Calculated density of states at the Fermi level and c-axis product of resistivity and mean free path for crystals of two elements

The table lists the density of states at the Fermi level and c-axis product of resistivity and mean free path of 8 crystals of two elements. All values were calculated with PBE in Quantum ESPRESSO.

| crystal | structure | DOS at the Fermi level (states/eV per atom) | c-axis product of resistivity and mean free path (×10⁻¹⁶ Ω m²) |
|---|---|---|---|
| WSi2 | I4/mmm | 0.074 | 41.02 |
| NbN | WC type | 0.110 | 81.02 |
| AlB2 | P6/mmm | 0.125 | 6.77 |
| WC | WC type | 0.147 | 29.69 |
| MgB2 | P6/mmm | 0.237 | 10.84 |
| NbN | wurtzite | 0.291 | 22.40 |
| ZrN | rock salt | 0.340 | 6.82 |
| MoN | WC type | 0.552 | 4.65 |

Of all entries, the c-axis product of resistivity and mean free path of NbN (WC type) is largest (81.02 ×10⁻¹⁶ Ω m²). That of MoN is smallest (4.65 ×10⁻¹⁶ Ω m²). Crystals with a larger c-axis product of resistivity and mean free path mostly have a lower density of states at the Fermi level. This is a tendency, not a strict rule. NbN (wurtzite) is an exception. Its c-axis product of resistivity and mean free path is larger than that of AlB2 (22.40 ×10⁻¹⁶ Ω m² against 6.77 ×10⁻¹⁶ Ω m²). Yet its density of states at the Fermi level, 0.291 states/eV per atom, is higher than that of AlB2, 0.125 states/eV per atom. Nearly equal c-axis product of resistivity and mean free path does not mean equal density of states at the Fermi level here. AlB2 has 6.77 ×10⁻¹⁶ Ω m² and 0.125 states/eV per atom. ZrN has 6.82 ×10⁻¹⁶ Ω m² and 0.340 states/eV per atom.